### Data set on tin vacancies in crystals that contain tin, with gap between filled and empty levels and defect formation energy

The table lists gap between filled and empty levels and defect formation energy for 6 tin vacancies in crystals that contain tin, all calculated with PBE in GPAW.

| crystal | crystal structure | defect | gap between filled and empty levels (eV) | defect formation energy (eV) |
|---|---|---|---|---|
| Si5Sn | P2/m | Sn vacancy, cell of 23 atoms | 0.0 | 2.3 |
| SnTe | rock salt | Sn vacancy, cell of 31 atoms | 0.0 | 0.5 |
| Ge5Sn3 | P3m1 | Sn vacancy (next to 3 Ge and 1 Sn), cell of 31 atoms | 0.0 | 0.5 |
| Si3Sn2C5 | Cm | Sn vacancy (site 1 of 2), cell of 29 atoms | 0.1 | 5.0 |
| Al2SnPbO6 | R3 | Sn vacancy, cell of 39 atoms | 0.2 | 4.6 |
| Si4SnC5 | I-4m2 | Sn vacancy, cell of 49 atoms | 0.7 | 3.4 |

A tendency showed between defect formation energy and gap between filled and empty levels: the two mostly rose together. Against this tendency, the Sn vacancy in Si3Sn2C5 had a higher defect formation energy than the Sn vacancy in Si4SnC5 (5.0 eV and 3.4 eV) but a smaller gap between filled and empty levels (0.1 eV and 0.7 eV).